Calculated shear modulus, basal-plane Drude plasma energy, density of states near the Fermi level and c-axis product of resistivity and mean free path for crystals of space group P4/mmm that contain ruthenium

This section reports calculated shear modulus, basal-plane Drude plasma energy, density of states near the Fermi level and c-axis product of resistivity and mean free path for 8 crystals of space group P4/mmm that contain ruthenium. All values come from PBEsol calculations carried out in VASP 6.6.1.

\begin{tabular}{lrrrr}
\hline
crystal & shear modulus (GPa) & basal-plane Drude plasma energy (eV) & DOS within 0.2 eV of the Fermi level (states/eV per atom) & c-axis product of resistivity and mean free path (×10⁻¹⁶ Ω m²) \\
\hline
Al2Ru & 76.65 & 6.9 & 0.37 & 12.845 \\
NiRuSi2 & 81.20 & 5.6 & 0.34 & 20.662 \\
Ta3AlRu2 & 85.49 & 4.6 & 0.70 & 35.139 \\
Ti3Ru2Mo & 88.87 & 5.9 & 0.69 & 12.995 \\
Ta3Ru2W & 93.74 & 4.3 & 0.65 & 22.160 \\
NbRuMo2 & 94.31 & 5.7 & 1.03 & 6.189 \\
CuRu3 & 138.54 & 7.8 & 1.23 & 8.908 \\
PtRu & 168.76 & 8.6 & 1.34 & 3.417 \\
\hline
\end{tabular}

In terms of shear modulus, PtRu (168.76 GPa) and Al2Ru (76.65 GPa) mark the two ends of the range. As a rule, though not without exceptions, the crystals with a higher density of states near the Fermi level are also those with a higher shear modulus. One departure from the trend involves Ta3AlRu2 and Ta3Ru2W. The density of states near the Fermi level is 0.70 states/eV per atom for Ta3AlRu2 and 0.65 states/eV per atom for Ta3Ru2W, whereas the shear modulus is 85.49 GPa and 93.74 GPa respectively, so the shear modulus of Ta3AlRu2 is lower despite its higher density of states near the Fermi level.